## Calculated substitution energy, distance to the site's neighbours and change in volume per atom: chlorine-doped crystals

Each row is one of 13 chlorine-doped crystals, with its substitution energy, distance to the site's neighbours and change in volume per atom as calculated with SevenNet-0 in SevenNet 0.13.0.

<table>
<tr><th>crystal</th><th>crystal structure</th><th>defect</th><th>substitution energy (eV)</th><th>mean distance to neighbours (Å)</th><th>change in volume (%)</th></tr>
<tr><td>Cd2As2O7</td><td>C2/m</td><td>Cl-doped, cell of 33 atoms</td><td>0.871</td><td>2.96</td><td>2.27</td></tr>
<tr><td>HfGeSe</td><td>P4/nmm</td><td>Cl-doped, cell of 48 atoms</td><td>0.223</td><td>2.90</td><td>0.18</td></tr>
<tr><td>Ca3PbF8</td><td>Pm-3m</td><td>Cl-doped, cell of 24 atoms</td><td>2.814</td><td>2.83</td><td>4.89</td></tr>
<tr><td>Zr2Sn2Se3S5</td><td>Cm</td><td>Cl-doped, cell of 24 atoms</td><td>-0.821</td><td>2.79</td><td>1.21</td></tr>
<tr><td>Zn3TeSeS</td><td>P3m1</td><td>Cl-doped, cell of 36 atoms</td><td>-0.050</td><td>2.71</td><td>1.72</td></tr>
<tr><td>GaP</td><td>zinc blende</td><td>Cl-doped, cell of 32 atoms</td><td>-0.026</td><td>2.70</td><td>0.80</td></tr>
<tr><td>Zn5Se2S3</td><td>R3m</td><td>Cl-doped, cell of 30 atoms</td><td>0.163</td><td>2.60</td><td>1.25</td></tr>
<tr><td>ZnS</td><td>zinc blende</td><td>Cl-doped, cell of 32 atoms</td><td>0.070</td><td>2.54</td><td>0.66</td></tr>
<tr><td>GaIn3O6</td><td>R3</td><td>Cl-doped, cell of 40 atoms</td><td>2.707</td><td>2.49</td><td>3.11</td></tr>
<tr><td>Ba2ZrTiO6</td><td>P4mm</td><td>Cl-doped, cell of 40 atoms</td><td>3.171</td><td>2.48</td><td>4.61</td></tr>
<tr><td>Hf3TiC2N2</td><td>P4mm</td><td>Cl-doped, cell of 32 atoms</td><td>2.197</td><td>2.47</td><td>2.37</td></tr>
<tr><td>K3Ta2NbO9</td><td>P4/mmm</td><td>Cl-doped, cell of 60 atoms</td><td>2.683</td><td>2.42</td><td>1.88</td></tr>
<tr><td>RuO2</td><td>P4_2/mnm</td><td>Cl-doped, cell of 24 atoms</td><td>1.776</td><td>2.24</td><td>3.53</td></tr>
</table>

On the whole, substitution energy and change in volume per atom go up together, in the sense that crystals whose substitution energy is higher mostly have a larger change in volume per atom. One exception is Cl-doped HfGeSe against Cl-doped Zn3TeSeS: Cl-doped HfGeSe has the higher substitution energy (0.223 eV against -0.050 eV), yet its change in volume per atom is smaller, 0.18 % against 1.72 %.

We take neutral defects, and the energies refer to atoms exchanged with the pure elements.